For each of 7 crystals that contain germanium, the file records the minimum direct gap, effective electron mass, density and effective hole mass as calculated with WC using SIESTA.

```
crystal     structure  minimum direct gap (eV)  electron mass (mₑ)  density (g/cm³)  hole mass (mₑ)
Cs2GeSnBr6       P4/m                    0.360                0.10             4.35             0.1
GeO2           rutile                    0.898                0.19             5.97             1.3
ZrTiGe2O6        I4mm                    2.461                0.41             4.80             0.6
Y2SiGeO7           Cm                    4.341                0.48             4.37             2.7
Hf3GeO8          Immm                    1.969                0.49             8.65             1.8
GeC2O6           C222                    3.890                0.79             3.36             2.0
Zr2TiGeO8         I-4                    3.372                2.20             5.63             2.0
```

Y2SiGeO7 has the largest effective hole mass of all entries, at 2.7 mₑ. At the other end is Cs2GeSnBr6, with 0.1 mₑ. As a rule, though not without exception, a larger effective hole mass is accompanied by a larger minimum direct gap in this set. The trend does not hold for GeO2 and ZrTiGe2O6. Although GeO2 has the larger effective hole mass of the two (1.3 mₑ versus 0.6 mₑ), its minimum direct gap of 0.898 eV is smaller than that of ZrTiGe2O6 (2.461 eV).